Computed minimum direct gap, ionisation energy and electron affinity for films with (001) faces

For 12 films with (001) faces, we calculated minimum direct gap, ionisation energy and electron affinity with HSE06@PBE in GPAW. The results are in the table. Before the calculations, the structures were relaxed with PBEsol.

| crystal | crystal structure | film | minimum direct gap (eV) | ionisation energy (eV) | electron affinity (eV) |
|---|---|---|---|---|---|
| SiGeO4(001) | C2 | 12.7 Å | 4.778 | 9.620 | 4.8 |
| NbAlO4(001) | C2/m | 12.3 Å | 5.441 | 8.131 | 2.8 |
| BiPO4(001) | Cmcm | 3.6 Å | 4.525 | 8.127 | 3.6 |
| Si5S2O8(001) | – | 9 Å, S at the surface | 4.240 | 7.912 | 3.7 |
| GaInO3(001) | C2/m | 11.8 Å | 2.183 | 7.897 | 5.7 |
| CsCl(001) | rock salt | 3.4 Å | 5.620 | 6.656 | 1.0 |
| SnS2(001) | Fd-3m | 10.4 Å | 1.788 | 6.591 | 4.8 |
| PtI2(001) | P2_1/c | 13.4 Å | 1.362 | 6.372 | 5.2 |
| Si(001) | diamond | 6.8 Å, H-capped | 2.387 | 5.703 | 3.3 |
| Ge(001) | P4_32_12 | 7.0 Å, H-capped | 2.220 | 5.513 | 3.4 |
| PbTe(001) | rock salt | 12.9 Å | 1.424 | 4.753 | 3.3 |
| SrCaSi(001) | Pnma | 18.0 Å | 0.650 | 2.657 | 2.0 |

Where the ionisation energy is higher, the minimum direct gap is usually larger too. Not all crystals follow this. BiPO4(001) has a higher ionisation energy than CsCl(001), 8.127 eV against 6.656 eV. Its minimum direct gap, 4.525 eV, is still smaller than the 5.620 eV of CsCl(001).